The maximum gap near the Fermi level, distance to the site's neighbours and change in volume per atom of bromine-doped crystals as calculated

The table below lists 12 bromine-doped crystals together with their maximum gap near the Fermi level, distance to the site's neighbours and change in volume per atom, all of which were calculated with r2SCAN in the unnamed code.

\begin{tabular}{lrrrrr}
\hline
crystal & crystal structure & defect & max. gap near the Fermi level (eV) & mean distance to neighbours (Å) & change in volume (\%) \\
\hline
GaCuTeSe & I2\_12\_12\_1 & Br-doped, cell of 32 atoms & 0.4 & 2.72 & 2.16 \\
PbS & rock salt & Br-doped, cell of 32 atoms & 0.6 & 3.16 & 1.49 \\
ZnTe & P6\_422 & Br-doped, cell of 24 atoms & 1.0 & 2.87 & 0.47 \\
CdCuAgSiS4 & I-4 & Br-doped, cell of 32 atoms & 1.1 & 2.84 & 2.85 \\
Cd3SeS2 & Imm2 & Br-doped, cell of 30 atoms & 1.3 & 2.90 & 2.94 \\
ZnCd5Se2S4 & Cm & Br-doped, cell of 24 atoms & 1.3 & 2.85 & 3.53 \\
GeS2 & I-42d & Br-doped, cell of 48 atoms & 1.7 & 2.50 & 2.03 \\
AlAs & zinc blende & Br-doped, cell of 54 atoms & 1.8 & 2.75 & 0.53 \\
GeO2 & P4\_12\_12 & Br-doped, cell of 24 atoms & 2.0 & 2.66 & 17.67 \\
TiO2 & P4\_2/mnm & Br-doped, cell of 48 atoms & 2.1 & 2.44 & 4.28 \\
LiNbO3 & R3c & Br-doped, cell of 40 atoms & 3.0 & 2.53 & 5.78 \\
In2Si2O7 & C2/m & Br-doped, cell of 44 atoms & 3.2 & 2.25 & 4.46 \\
\hline
\end{tabular}

Crystals with a larger change in volume per atom tend to have a larger maximum gap near the Fermi level as well, although this is a tendency rather than a strict rule. Br-doped CdCuAgSiS4 and Br-doped AlAs run against this tendency. Br-doped CdCuAgSiS4 has the larger change in volume per atom (2.85 % against 0.53 %), while its maximum gap near the Fermi level of 1.1 eV is smaller than the 1.8 eV of Br-doped AlAs. Grouping the table in two, the 4 crystals that contain oxygen reach a mean change in volume per atom of 8.05 %, and the other crystals one of 2.00 %.